Below are 8 films that contain tin with their band gap, ionisation energy and electron affinity. All values were calculated in the unnamed plane-wave code at the PBEsol level.

| crystal | crystal structure | film | band gap (eV) | ionisation energy (eV) | electron affinity (eV) |
|---|---|---|---|---|---|
| SnO2(0001) | P3_121 | 10.4 Å | 1.782 | 7.384 | 5.602 |
| SnSiO4(100) | I-4 | 5.3 Å | 2.534 | 7.721 | 5.187 |
| SiSn(10-10) | wurtzite | 11.0 Å, H-capped | 0.745 | 4.433 | 3.688 |
| Ge3Sn(110) | C2/m | 8.0 Å, H-capped | 1.061 | 4.704 | 3.643 |
| SiGe3Sn2(11-20) | P3m1 | 8.4 Å, H-capped | 0.872 | 4.500 | 3.628 |
| Li2SnN2(11-20) | P-3m1 | 9.8 Å | 0.801 | 4.386 | 3.585 |
| Si2GeSn(11-20) | R3m | 8.1 Å, H-capped | 1.026 | 4.557 | 3.531 |
| SnC(11-20) | wurtzite | 8.9 Å, H-capped | 2.176 | 4.629 | 2.454 |

- SnSiO4(100) has the largest band gap, at 2.534 eV. SiSn(10-10) has the smallest, at 0.745 eV.
- There is a general tendency here for a larger band gap to go with a higher ionisation energy.
- Against the trend, Li2SnN2(11-20) has an ionisation energy of 4.386 eV, lower than the 4.433 eV of SiSn(10-10), even though its band gap of 0.801 eV is larger than the 0.745 eV of SiSn(10-10).
- The 3 crystals that contain germanium have a mean band gap of 0.986 eV, the others one of 1.608 eV.